# Calculated maximum gap near the Fermi level and substitution energy for palladium-doped crystals

For 8 palladium-doped crystals, maximum gap near the Fermi level and substitution energy were calculated with r2SCAN, using VASP 6.6.1. The results are collected below.

```
crystal   crystal structure                      defect  max. gap near the Fermi level (eV)  substitution energy (eV)
Rb2PtCl4             P4/mmm  Pd-doped, cell of 28 atoms                               1.736                    -0.299
ZnS             zinc blende  Pd-doped, cell of 32 atoms                               1.730                     2.925
TiO2                   Pbcn  Pd-doped, cell of 24 atoms                               1.514                     8.931
SrTiO3               I4/mcm  Pd-doped, cell of 40 atoms                               1.433                     9.085
In2O3                  R-3c  Pd-doped, cell of 30 atoms                               1.374                     4.272
LiTaO3                  R3c  Pd-doped, cell of 40 atoms                               1.124                     5.632
CdS             zinc blende  Pd-doped, cell of 32 atoms                               0.596                     2.605
SiC                  P6_3mc  Pd-doped, cell of 48 atoms                               0.460                     5.172
```

Pd-doped Rb2PtCl4 and Pd-doped SiC mark the two ends of the range in maximum gap near the Fermi level, with 1.736 eV and 0.460 eV. Knowing the substitution energy of a crystal in this table says little about its maximum gap near the Fermi level.